# Data brief on crystals that contain sulfur: Poisson's ratio and Young's modulus

This brief covers 13 crystals that contain sulfur. The Poisson's ratio and Young's modulus in the table come from my PET-MAD-S 1.6+D3(BJ) calculations in UPET.

```
crystal	structure	Poisson's ratio	Young's modulus (GPa)
ZrHf3Si4S4	I4mm	0.2238	225
Zn2CdHgS4	R3m	0.3631	55
Zn2Cd3Te3S2	R3m	0.3820	35
BiSbTeSeS	P2/m	0.2755	46
Hg3SeS2	R3	0.3949	34
Zr3HfSn4S16	P2/m	0.2456	68
Al2CS	P3m1	0.2273	163
TiS3	P2_1/m	0.2445	63
Ga2HgS4	Aem2	0.2771	59
ZnS	R3m	0.3127	88
Zr4HfSn3S16	C2/m	0.2442	53
Mo4Te2SeS5	Pm	0.2490	66
ZnCd3Te2S2	Cmm2	0.3494	47
```

Hg3SeS2 has the highest Poisson's ratio here (0.3949), while ZrHf3Si4S4 has the lowest (0.2238). Where the Poisson's ratio is higher, the Young's modulus is usually lower. I note an exception in ZnS and Zr4HfSn3S16. The Poisson's ratio is 0.3127 for ZnS and 0.2442 for Zr4HfSn3S16, and the Young's modulus is 88 GPa and 53 GPa, so the Young's modulus of ZnS is higher. The crystals that contain cadmium, 3 in number, average 0.3648 in Poisson's ratio, while the rest average 0.2695.